Crystals of space group P-6m2: densities of states at the Fermi level

We calculated the densities of states at the Fermi level of 6 crystals of space group P-6m2. The method was r2SCAN+rVV10, and the program was VASP 6.6.1. The atomic positions and cell shapes were taken from a prior rVV10 relaxation. The mean atomic mass is not a calculated result. It follows directly from the chemical formula.

```
crystal  mean atomic mass (u)  DOS at the Fermi level (states/eV per atom)
ReMoS4                   68.4                                         0.87
FeBN2                    23.7                                         0.39
CrBN2                    22.7                                         0.38
CoBN2                    24.4                                         0.37
ReMoTe4                 132.1                                         0.36
MnBN2                    23.4                                         0.16
```

Of all crystals listed, ReMoS4 has the highest density of states at the Fermi level (0.87 states/eV per atom). MnBN2 has the lowest density of states at the Fermi level (0.16 states/eV per atom). No clear trend links the density of states at the Fermi level to the mean atomic mass here.